Crystals of space group Cm that contain selenium and their band gaps

The table below lists the band gaps of 8 crystals of space group Cm that contain selenium, as calculated with HSE06+D3(BJ) in VASP. Before the present calculations, all structures were relaxed with r2SCAN+D3(BJ). The column with the mean atomic mass requires no calculation, since it is determined by the formula alone.

| crystal | mean atomic mass (u) | band gap (eV) |
|---|---|---|
| Sb4TeSe5 | 101 | 0.392 |
| W4Se7S | 110 | 1.452 |
| Al3InSe4 | 64 | 1.859 |
| W4SeS7 | 87 | 1.549 |
| Bi2TeSe2 | 141 | 0.602 |
| Sn6Se11S | 90 | 1.366 |
| AlInSe2 | 75 | 1.906 |
| In5BiSe9 | 100 | 1.364 |

In general, a larger band gap goes together with a lower mean atomic mass. An exception is W4Se7S. Its band gap of 1.452 eV exceeds the 1.364 eV of In5BiSe9, but its mean atomic mass, 110 u, is higher than that of In5BiSe9, 100 u. For the 3 crystals that contain indium, the band gap averages 1.710 eV, against 1.072 eV for the other crystals.